### Density, volume per atom and minimum direct gap of crystals that contain gallium

For each of 8 crystals that contain gallium, the density, volume per atom and minimum direct gap were calculated using r2SCAN+rVV10 as implemented in the unnamed plane-wave code, and the results are collected in the following table.

| crystal | density (g/cm³) | volume per atom (Å³) | minimum direct gap (eV) |
|---|---|---|---|
| GaAlN2 (P3m1) | 4.8 | 10.8 | 3.393 |
| GaInO3 (R-3) | 7.0 | 11.0 | 2.627 |
| VGa3O7 (R3m) | 4.8 | 11.8 | 3.737 |
| Sc2Ga5InN8 (P-42m) | 5.5 | 12.5 | 2.448 |
| Y3GaInN5 (R3m) | 6.6 | 13.1 | 1.940 |
| Ga2SeS (P-3m1) | 4.5 | 23.1 | 1.789 |
| Al3GaInAs5 (R3m) | 4.5 | 23.7 | 0.958 |
| Ga4TeSe2S (P3m1) | 4.9 | 25.2 | 1.069 |

Crystals with a larger volume per atom generally have a smaller minimum direct gap, although the trend is not without exceptions. VGa3O7 and GaAlN2 provide a counterexample. The volume per atom of VGa3O7 is larger (11.8 Å³ against 10.8 Å³), but the minimum direct gap of VGa3O7 is larger (3.737 eV against 3.393 eV). Across the table, the volume per atom is largest for Ga4TeSe2S (25.2 Å³) and smallest for GaAlN2 (10.8 Å³). A mean volume per atom of 12.1 Å³ is found for the 3 crystals that contain nitrogen, and a mean of 19.0 Å³ for all others.